# Results for crystals of space group Cm: degree of spin polarisation near the Fermi level, maximum atomic spin moment and density of states near the Fermi level

My calculations with PBEsol in FLEUR gave the degree of spin polarisation near the Fermi level, maximum atomic spin moment and density of states near the Fermi level of the 7 crystals of space group Cm shown in the table. I added the mean atomic mass for comparison. It is taken from the formula and is not an output of the calculations.

| crystal | degree of spin polarisation (%) | max. spin moment of an atom (μB) | mean atomic mass (u) | DOS within 0.2 eV of the Fermi level (states/eV per atom) |
|---|---|---|---|---|
| Co2CuAg | 63 | 1.7 | 72 | 0.9 |
| Fe3CoPt3 | 46 | 2.8 | 116 | 1.0 |
| Co4Cu | 66 | 1.6 | 60 | 1.0 |
| InCo2Cu | 57 | 1.5 | 74 | 1.0 |
| Co2NiCu | 69 | 1.7 | 60 | 1.1 |
| CoNiPt2 | 54 | 1.9 | 127 | 1.2 |
| Co3Rh2Ir | 9 | 1.7 | 96 | 1.3 |

- At the top of the range for degree of spin polarisation near the Fermi level is Co2NiCu with 69 %, and at the bottom is Co3Rh2Ir with 9 %.
- As far as I can see, the mean atomic mass tends to be lower where the degree of spin polarisation near the Fermi level is higher, with some exceptions.
- I noticed at least one case that does not fit. With 54 %, the degree of spin polarisation near the Fermi level of CoNiPt2 is higher than the 9 % of Co3Rh2Ir, but the mean atomic mass of CoNiPt2 is higher, at 127 u against 96 u.
- The 4 crystals that contain copper have a mean degree of spin polarisation near the Fermi level of 64 %, while the others have a mean of 36 %.